Calculated minimum optical phonon frequency and formation energy for crystals of four elements

This table gives calculated values of the minimum optical phonon frequency and formation energy for 11 crystals of four elements. All calculations were carried out with SevenNet-0 in SevenNet 0.13.0.

| crystal | min. optical phonon at Γ (cm⁻¹) | formation energy (eV/atom) |
|---|---|---|
| Ti2TaNbN4 (Pmm2) | 51 | -1.41 |
| TaCrCN (Pmm2) | 53 | -0.30 |
| SrLaAlO4 (I4mm) | 105 | -3.19 |
| HfTiMo2Si8 (P2) | 72 | -0.54 |
| NbCr2CN2 (P3m1) | 10 | -0.33 |
| InFe2Co4Ge (R-3m) | 89 | -0.11 |
| ZrTiCrN3 (I4mm) | 113 | -1.25 |
| PtPb3Te2Se2 (Pm) | 21 | -0.39 |
| HfTiCN (P4/mmm) | 155 | -1.43 |
| Ti2NiSe2S2 (C2/m) | 83 | -1.07 |
| NbSbH2O6 (R-3) | -1576 | -1.44 |

In this table there is no clear relation between the formation energy and the minimum optical phonon frequency. The 3 crystals that contain niobium have a mean minimum optical phonon frequency of -505 cm⁻¹, compared with 86 cm⁻¹ for the others.

Any negative entries in the phonon table should be read as imaginary frequencies. Where one appears, the structure is not stable in the form given.